This table gives calculated values of the interlayer binding energy and mean nearest-neighbour distance for 15 sheets that contain sulfur. The calculations used PET-OMAD-S+D3(BJ) and were carried out in UPET.

```
crystal                          form  binding energy of the two layers (J/m²)  mean nearest-neighbour distance (Å)
WTeS               parallel, S over W                                     1.05                               2.5045
MoTeS       parallel, S over a hollow                                     1.05                               2.4959
MoSeS            parallel, Se over Mo                                     0.87                               2.4234
MoS2           turned 180°, S over Mo                                     0.84                               2.3805
Sb2TeSeS         parallel, Te over Sb                                     0.64                               2.8236
ZrSeS          turned 180°, S over Zr                                     0.64                               2.5744
In2S3     parallel, S over a deeper S                                     0.53                               2.5565
SiSeS            parallel, Se over Se                                     0.51                               2.3511
In2SeS         turned 180°, S over In                                     0.46                               2.5674
GaS            turned 180°, S over Ga                                     0.43                               2.3164
BiSbTe2S      turned 180°, Te over Te                                     0.39                               2.9192
Bi2S3              parallel, S over S                                     0.32                               2.7447
Al2SeS         turned 180°, Se over S                                     0.30                               2.3693
GaInS2          turned 180°, S over S                                     0.30                               2.4169
SnS2               parallel, S over S                                     0.29                               2.5573
```

The values given here reveal no systematic dependence of the interlayer binding energy on the mean nearest-neighbour distance. The 3 crystals that contain molybdenum have a mean interlayer binding energy of 0.92 J/m², while the remaining crystals have a mean of 0.49 J/m². With mean nearest-neighbour distances of 2.5744 Å and 2.5573 Å, ZrSeS and SnS2 are nearly alike in this respect. Their interlayer binding energies, however, are 0.64 J/m² and 0.29 J/m² respectively.